Outward shift of the neighbours and maximum shift of a host atom results for point defects in crystals that contain germanium

The table below lists the outward shift of the neighbours and maximum shift of a host atom of 12 point defects in crystals that contain germanium, calculated with MACE-MPA-0 in MACE 0.3.16.

```
crystal       crystal structure                                               defect  mean outward shift of neighbours (Å)  max. shift of a host atom (Å)
V6SiGe                     Pm-3                         Si vacancy, cell of 31 atoms                                -0.017                          0.034
SiGe5N8                      Pm    Si-on-Ge antisite (site 5 of 5), cell of 28 atoms                                -0.083                          0.087
Si5GeN8                      Cc            N vacancy (site 4 of 8), cell of 27 atoms                                -0.073                          0.100
Hf3Ge2                   P4/mbm                         Ge vacancy, cell of 29 atoms                                -0.025                          0.112
Si3GeC4                    P3m1            C vacancy (site 4 of 4), cell of 31 atoms                                -0.058                          0.136
Mg2GeSnO6                    R3    Sn-on-Mg antisite (site 2 of 2), cell of 40 atoms                                -0.012                          0.170
Zr3GeO8                   I-42m            O vacancy (3-fold site), cell of 47 atoms                                 0.170                          0.211
Si5Ge6Sn                     Cm           Si vacancy (site 4 of 5), cell of 35 atoms                                -0.223                          0.239
TiGeO4                  P-42_1m  O vacancy (next to 2 Ge and 1 Ti), cell of 23 atoms                                 0.068                          0.279
SiGe3                        Cm           Ge vacancy (site 8 of 9), cell of 35 atoms                                -0.347                          0.494
Si10Ge12SnPb                 P1          Si vacancy (site 5 of 10), cell of 23 atoms                                -0.349                          0.497
Si2Ge                        Cm           Si vacancy (site 8 of 8), cell of 23 atoms                                 0.181                          0.802
```

Sorting the entries by maximum shift of a host atom did not bring any order into the outward shift of the neighbours.